### Films with (10-10) faces that contain nitrogen: calculated band gap and ionisation energy

The table below contains 11 films with (10-10) faces that contain nitrogen, together with their band gap and ionisation energy as calculated in GPAW 26.7.0 with PBEsol. All calculations use crystal structures that had previously been relaxed with PBE.

```json
[
  {"crystal": "GaAlN2(10-10)", "crystal structure": "R-3m", "film": "4.3 Å", "band gap (eV)": 0.191, "ionisation energy (eV)": 3.980},
  {"crystal": "Sc2InN3(10-10)", "crystal structure": "P-3m1", "film": "8.5 Å", "band gap (eV)": 0.288, "ionisation energy (eV)": 3.778},
  {"crystal": "Ga3InN4(10-10)", "crystal structure": "–", "film": "11 Å, In at the surface", "band gap (eV)": 0.423, "ionisation energy (eV)": 4.893},
  {"crystal": "ScGaN2(10-10)", "crystal structure": "R-3m", "film": "3.6 Å", "band gap (eV)": 0.625, "ionisation energy (eV)": 4.341},
  {"crystal": "InN(10-10)", "crystal structure": "wurtzite", "film": "6.2 Å", "band gap (eV)": 0.750, "ionisation energy (eV)": 5.367},
  {"crystal": "Sc2GaN3(10-10)", "crystal structure": "P-3m1", "film": "10.9 Å", "band gap (eV)": 1.036, "ionisation energy (eV)": 4.397},
  {"crystal": "ScGa3N4(10-10)", "crystal structure": "–", "film": "11 Å, Sc at the surface", "band gap (eV)": 1.389, "ionisation energy (eV)": 3.598},
  {"crystal": "GaN(10-10)", "crystal structure": "–", "film": "11 Å, Ga at the surface", "band gap (eV)": 1.506, "ionisation energy (eV)": 5.754},
  {"crystal": "Ga3AlN4(10-10)", "crystal structure": "–", "film": "11 Å, Al at the surface", "band gap (eV)": 1.650, "ionisation energy (eV)": 5.518},
  {"crystal": "ScAl2Ga3N6(10-10)", "crystal structure": "P31m", "film": "9.8 Å", "band gap (eV)": 2.205, "ionisation energy (eV)": 6.017},
  {"crystal": "AlN(10-10)", "crystal structure": "wurtzite", "film": "5.4 Å", "band gap (eV)": 2.540, "ionisation energy (eV)": 5.730}
]
```

Crystals with a larger band gap tend to have a higher ionisation energy as well. An exception is found in ScGa3N4(10-10) and Ga3InN4(10-10): although the band gap of ScGa3N4(10-10) is larger (1.389 eV against 0.423 eV), its ionisation energy is lower than that of Ga3InN4(10-10) (3.598 eV against 4.893 eV). Separating the 3 crystals that contain indium from the rest gives a mean band gap of 0.487 eV for the former and 1.393 eV for the latter. Among these crystals, the band gap of AlN(10-10) is the largest, at 2.540 eV. That of GaAlN2(10-10) is the smallest, at 0.191 eV.